Using UPET with PET-OMat-S, we computed minimum optical phonon frequency, lattice parameter c and maximum zone-centre phonon frequency without LO shift for 14 crystals of the WC type. The values follow.

```
crystal,min. optical phonon at Γ (cm⁻¹),c (Å),"max. phonon at Γ, no LO shift (cm⁻¹)"
ZrHf,75.08,5.12,117.26
NbAl,203.52,4.61,367.12
AlW,180.66,4.47,369.97
CuPt,94.00,4.33,229.47
FePd,126.09,4.32,237.78
NiMo,155.31,4.26,246.26
ZnPt,108.58,4.19,217.89
LiPd,175.71,4.17,380.40
CoRh,162.85,4.17,256.24
ZrTe,204.66,3.89,208.24
AlRu,221.58,3.89,378.98
AlCo,228.04,3.81,384.04
HfSe,209.02,3.62,210.79
TiSe,264.33,3.41,276.65
```

Crystals whose minimum optical phonon frequency is higher tend to have a smaller lattice parameter c. One case against the tendency is NbAl versus ZnPt: minimum optical phonon frequency 203.52 cm⁻¹ against 108.58 cm⁻¹, but lattice parameter c 4.61 Å against 4.19 Å, so the lattice parameter c of NbAl is larger. The lattice parameter c spans from 3.41 Å for TiSe to 5.12 Å for ZrHf.